**The formation energy, mean nearest-neighbour distance and density of crystals that contain tin**

The table below lists the formation energy, mean nearest-neighbour distance and density of 12 crystals that contain tin, all calculated with PET-OMat-S in UPET.

| crystal | structure | formation energy (eV/atom) | mean nearest-neighbour distance (Å) | density (g/cm³) |
|---|---|---|---|---|
| NiCuAg2Sn2 | Immm | 0.0117 | 2.6917 | 8.69 |
| Si3Sn2 | C2/m | 0.1213 | 2.4704 | 4.13 |
| Si4Ge3Sn | Fmm2 | 0.0629 | 2.4396 | 4.01 |
| Ge2SnS3 | Immm | -0.2633 | 2.7218 | 4.58 |
| Sn2CN4 | Pm | 0.6769 | 1.7764 | 5.55 |
| Ge2Sn3C | Imm2 | 0.3790 | 2.2871 | 5.77 |
| FeCu2SnS4 | I-42m | -0.3368 | 2.3190 | 4.47 |
| Si5GeSn2 | Pm | 0.0943 | 2.4227 | 3.86 |
| Ge2SnSe3 | Immm | -0.2695 | 2.8398 | 5.68 |
| ZnSn2Te2Se | P3m1 | -0.2983 | 2.8569 | 5.91 |
| CsSnI3 | cubic perovskite | -1.0750 | 3.4098 | 4.20 |
| Ga4Co6Ge3Sn | C2 | -0.1678 | 2.4338 | 8.25 |

There is no obvious pattern linking the mean nearest-neighbour distance to the density in this set. The density spans the range from 3.86 g/cm³ for Si5GeSn2 to 8.69 g/cm³ for NiCuAg2Sn2.